### Crystals that contain carbon: calculated volume per atom, Poisson's ratio, Debye temperature and longitudinal speed of sound

Here we look at 8 crystals that contain carbon. Their volume per atom, Poisson's ratio, Debye temperature and longitudinal speed of sound, as listed below, are results of calculations with CHGNet 0.3.0, performed in the chgnet package.

| crystal | structure | volume per atom (Å³) | Poisson's ratio | elastic Debye temperature (K) | longitudinal speed of sound (km/s) |
|---|---|---|---|---|---|
| Y2C | R-3m | 23.7 | 0.3804 | 178 | 3.5 |
| K4ZrCO6 | Imm2 | 18.6 | 0.3473 | 261 | 4.3 |
| K4HfCO6 | Imm2 | 18.3 | 0.3493 | 237 | 3.9 |
| Hf4C3N | Pm-3m | 12.3 | 0.3531 | 381 | 5.5 |
| Hf2CN | P4/mmm | 12.1 | 0.3789 | 351 | 5.4 |
| SiGe3C4 | P-43m | 11.7 | 0.4424 | 390 | 8.1 |
| TiC | rock salt | 10.2 | 0.3338 | 707 | 9.2 |
| CO2 | P4_12_12 | 7.8 | 0.1342 | 916 | 8.6 |

The volume per atom ranges from 7.8 Å³ for CO2 to 23.7 Å³ for Y2C. When we compare volume per atom and Debye temperature, we find that they tend to move in opposite directions: a larger volume per atom mostly goes with a lower Debye temperature. The trend does not hold for K4ZrCO6 and K4HfCO6. Although the volume per atom of K4ZrCO6 is larger (18.6 Å³ compared with 18.3 Å³), its Debye temperature of 261 K is higher than the 237 K of K4HfCO6.